Band gap and formation energy of crystals that contain bromine from calculation

This table holds calculated values, not measured ones: the band gap and formation energy of 8 crystals that contain bromine, obtained with PBE in Quantum ESPRESSO. The mean atomic mass is given by the formula and does not depend on the calculations.

| crystal | band gap (eV) | mean atomic mass (u) | formation energy (eV/atom) |
|---|---|---|---|
| NbBrN (Cmmm) | 0.000 | 62 | −0.594 |
| CsTlBrF2 (Imm2) | 2.319 | 91 | −1.885 |
| Ta2PBrN2 (Pc) | 0.000 | 83 | −0.648 |
| Cs6ZnCdBr10 (I-42m) | 3.252 | 99 | −1.626 |
| CsPbIBr2 (P4/mmm) | 1.552 | 125 | −1.307 |
| Cs4RbI3Br2 (P4/mmm) | 3.549 | 116 | −1.710 |
| Cs2Au2IBr5 (Fmm2) | 0.673 | 119 | −0.980 |
| Cs3TlPb4Br12 (Pm) | 2.820 | 120 | −1.317 |

On the whole, the band gap is smaller where the formation energy is higher, though not in every case. Compare Cs6ZnCdBr10 with CsTlBrF2. Although Cs6ZnCdBr10 has the higher formation energy, −1.626 eV/atom against −1.885 eV/atom, its band gap of 3.252 eV is larger than that of CsTlBrF2, 2.319 eV.